## Calculated densities of states near the Fermi level for crystals of three elements

Calculations with PBE in FLEUR gave the densities of states near the Fermi level of 8 crystals of three elements shown in the table. Unlike the other columns, mean atomic mass does not come from the calculations but from the formula.

```
crystal    structure  mean atomic mass (u)  DOS within 0.2 eV of the Fermi level (states/eV per atom)
TiSiN2          R-3m                  26.0                                                      0.148
Co2MoB4         Immm                  36.7                                                      0.276
MgGa2As2        R-3m                  62.7                                                      0.095
Al2Cu5Pt        R-3m                  70.8                                                      0.273
HfWO4           Cmmm                  71.1                                                      0.744
CoNi3Sn4          R3                  88.7                                                      0.625
Co3NiTe4        P2/m                  93.2                                                      0.918
Ni3Sn2Sb2       C2/m                  93.9                                                      0.464
```

Among the crystals listed, density of states near the Fermi level is highest for Co3NiTe4 and lowest for MgGa2As2, with 0.918 states/eV per atom and 0.095 states/eV per atom respectively. A higher density of states near the Fermi level mostly goes with a higher mean atomic mass. HfWO4 and Ni3Sn2Sb2 do not follow this tendency. The density of states near the Fermi level of HfWO4 is higher (0.744 states/eV per atom vs. 0.464 states/eV per atom), yet its mean atomic mass is lower than that of Ni3Sn2Sb2 (71.1 u vs. 93.9 u). Mean density of states near the Fermi level: 0.669 states/eV per atom for the 3 crystals that contain nickel, 0.307 states/eV per atom for the rest.